**Formation energy, mean nearest-neighbour distance and density for a set of crystals that contain magnesium**

The table below lists the formation energy, mean nearest-neighbour distance and density of 11 crystals that contain magnesium, as calculated with PBE in VASP. No calculation is needed for the mean atomic mass, which is determined by the formula of each crystal.

| crystal | structure | formation energy (eV/atom) | mean nearest-neighbour distance (Å) | density (g/cm³) | mean atomic mass (u) |
|---|---|---|---|---|---|
| Ba3Mg2Hf3As10 | Amm2 | -0.60 | 2.6949 | 6.421 | 97.0 |
| LiMg5 | P-62m | -0.03 | 3.1250 | 1.602 | 21.4 |
| MgAl2PbO6 | P4/mmm | -1.95 | 2.0164 | 5.951 | 38.1 |
| Mg6SbAs3 | Cm | -0.53 | 2.6959 | 3.559 | 49.2 |
| MgSnO3 | R3m | -1.68 | 2.0113 | 4.569 | 38.2 |
| MgZn2SiO5 | P4/nmm | -2.11 | 1.8214 | 4.449 | 29.2 |
| LiLaMgP2 | Pmmm | -0.89 | 2.6224 | 4.002 | 46.4 |
| Ca4Mg3Ge4Pb | P-43m | -0.41 | 2.9545 | 3.712 | 60.9 |
| MgHg3S4 | P3m1 | -0.44 | 2.5490 | 6.022 | 94.3 |
| MgZn2Cd3O6 | P3m1 | -1.38 | 2.0613 | 5.570 | 49.0 |
| LaMg3 | Fm-3m | -0.14 | 3.2487 | 3.332 | 53.0 |

The mean nearest-neighbour distance and the formation energy are seen to rise together in most cases, so that crystals with a larger mean nearest-neighbour distance tend to show a higher formation energy. An exception to this is found in Ba3Mg2Hf3As10 and MgHg3S4. The mean nearest-neighbour distance of Ba3Mg2Hf3As10 is larger (2.6949 Å against 2.5490 Å), yet its formation energy is lower, at -0.60 eV/atom compared with -0.44 eV/atom. At one end of the range lies LiMg5, whose formation energy of -0.03 eV/atom is the highest in the table. At the other end lies MgZn2SiO5, with -2.11 eV/atom. Averaged over the 4 crystals that contain oxygen, the formation energy comes to -1.78 eV/atom, against -0.43 eV/atom for the crystals that do not. With PBE, volumes are usually slightly overestimated, and the densities slightly underestimated.